The table lists estimated Vickers hardness and bulk modulus for 13 crystals of space group Cm that contain phosphorus, all calculated at the PBEsol level with the unnamed code.

| crystal | estimated Vickers hardness (GPa) | bulk modulus (GPa) |
|---|---|---|
| Al4In2Sb4AsP | 4 | 54.1 |
| In4SbAsP2 | 4 | 56.4 |
| In4AsP3 | 5 | 64.0 |
| Ga4AsP3 | 8 | 80.9 |
| Al2GaAsP2 | 7 | 81.0 |
| Ga5AsP4 | 8 | 81.7 |
| Al4AsP3 | 7 | 83.1 |
| Ga5BP6 | 9 | 93.9 |
| Al2B4Sb2AsP3 | 11 | 104.5 |
| GaBP2 | 13 | 118.7 |
| AlGa3P2N2 | 10 | 120.0 |
| B4AsP3 | 23 | 162.4 |
| B2PN | 33 | 237.9 |

The bulk modulus ranges from 54.1 GPa for Al4In2Sb4AsP to 237.9 GPa for B2PN. The bulk modulus mostly follows the estimated Vickers hardness: the higher the one, the higher the other, with some exceptions. Ga4AsP3 and Al4AsP3 go against this: Ga4AsP3 has the higher estimated Vickers hardness (8 GPa against 7 GPa), yet its bulk modulus is lower, 80.9 GPa against 83.1 GPa. Series with one element replaced by the next heavier one in its group: B4AsP3 162.4 GPa, Al4AsP3 83.1 GPa, Ga4AsP3 80.9 GPa, In4AsP3 64.0 GPa. The bulk modulus decreases at each step. Mean bulk modulus: 143.5 GPa for the 5 crystals that contain boron, 77.7 GPa for all others.